We calculate the band gaps of 8 crystals of space group Fm-3m with r2SCAN, using VASP 6.6.1, and collect the results in the table below. We take the structures from an earlier relaxation with PBEsol. The formula gives the mean atomic mass, so no calculation enters it. The calculations do not establish that each crystal can be made, and a few of them exist only on paper.

| crystal | band gap (eV) | mean atomic mass (u) |
|---|---|---|
| ZrSnPb2O6 | 3.0 | 72.0 |
| Ba2TaAlO6 | 4.1 | 57.9 |
| Ba2CoWO6 | 0.0 | 61.3 |
| Ba2LuRuO6 | 0.8 | 64.7 |
| SrIrPb2O6 | 0.0 | 79.0 |
| Sr2CuWO6 | 0.0 | 51.9 |
| ZrTiPb2O6 | 2.8 | 64.9 |
| SrInPb2O6 | 0.0 | 71.3 |

For the 3 crystals that contain strontium, the mean band gap is 0.0 eV. For all others it is 2.1 eV. The mean atomic mass does not follow the band gap in any clear way here.